This brief collects calculated values of work function, density of states near the Fermi level, mean nearest-neighbour distance and maximum atomic spin moment for 8 films that contain cobalt. All calculations were done with PBEsol in the unnamed plane-wave code.

| crystal | crystal structure | film | work function (eV) | DOS within 0.2 eV of the Fermi level (states/eV per atom) | mean nearest-neighbour distance (Å) | max. spin moment of an atom (μB) |
|---|---|---|---|---|---|---|
| Co4Ru(001) | C2/m | 10.5 Å | 4.4 | 1.5 | 2.4170 | 1.6 |
| Co4Pd3(100) | – | 10 Å, Pd at the surface | 4.7 | 1.1 | 2.4601 | 1.9 |
| Co2Ni2CuPt(001) | – | 10 Å, Cu at the surface | 4.9 | 1.1 | 2.4799 | 1.8 |
| TaCo2Cu(11-20) | P3m1 | 8.0 Å | 4.5 | 1.2 | 2.3786 | 1.6 |
| In2CoNi(110) | P4/mmm | 6.6 Å | 4.6 | 0.8 | 2.6208 | 0.6 |
| CoPd(110) | Pmmm | 8.5 Å | 5.1 | 1.0 | 2.4626 | 2.0 |
| Co2Cu(001) | P2/m | 12.1 Å | 5.1 | 1.1 | 2.4034 | 1.8 |
| Co2Ni2Cu(10-11) | R-3m | 6.4 Å | 4.7 | 1.3 | 2.3711 | 1.8 |

In most cases, a crystal whose maximum atomic spin moment is larger also has a larger work function. The trend does not hold for Co4Pd3(100) and Co2Cu(001). Although Co4Pd3(100) has a larger maximum atomic spin moment (1.9 μB versus 1.8 μB), its work function is smaller, at 4.7 eV compared with 5.1 eV. Taking only the 3 crystals that contain nickel, the maximum atomic spin moment averages 1.4 μB. The remaining crystals average 1.8 μB.